For 15 crystals of two elements, the table gives the band gaps as calculated with HSE06@PBE using GPAW 26.7.0. All structures come from an earlier relaxation with r2SCAN. The mean atomic mass is not a calculated result but follows from the formula.

\begin{tabular}{lrr}
\hline
crystal & band gap (eV) & mean atomic mass (u) \\
\hline
MgF2 (Pa-3) & 9.379 & 21 \\
Ga3Ru (P4\_2/mnm) & 0.851 & 78 \\
HfGe (zinc blende) & 0.625 & 126 \\
Ta2O5 (Pmmn) & 4.105 & 63 \\
PtS (P4\_2/mmc) & 1.544 & 114 \\
Si11Ge (C2) & 1.129 & 32 \\
Na2S3 (Cmc2\_1) & 2.137 & 28 \\
ZnS (P3m1) & 3.325 & 49 \\
RuSi (zinc blende) & 0.401 & 65 \\
LiCl (rock salt) & 7.764 & 21 \\
Si7Sn (P-43m) & 0.714 & 39 \\
RbO (P6\_3/mmc) & 4.136 & 51 \\
Si3Ge5 (Pmm2) & 1.037 & 56 \\
SiO2 (P3\_121) & 7.794 & 20 \\
ZrO2 (P4\_2/nmc) & 6.084 & 41 \\
\hline
\end{tabular}

A larger band gap mostly goes with a lower mean atomic mass. Compared with Si7Sn, Ta2O5 has the larger band gap (4.105 eV against 0.714 eV) and still the higher mean atomic mass (63 u against 39 u). Averaged over the 3 crystals that contain germanium, the band gap is 0.930 eV, against 4.019 eV for the rest. Of the crystals listed, MgF2 has the largest band gap, at 9.379 eV, and RuSi the smallest, at 0.401 eV.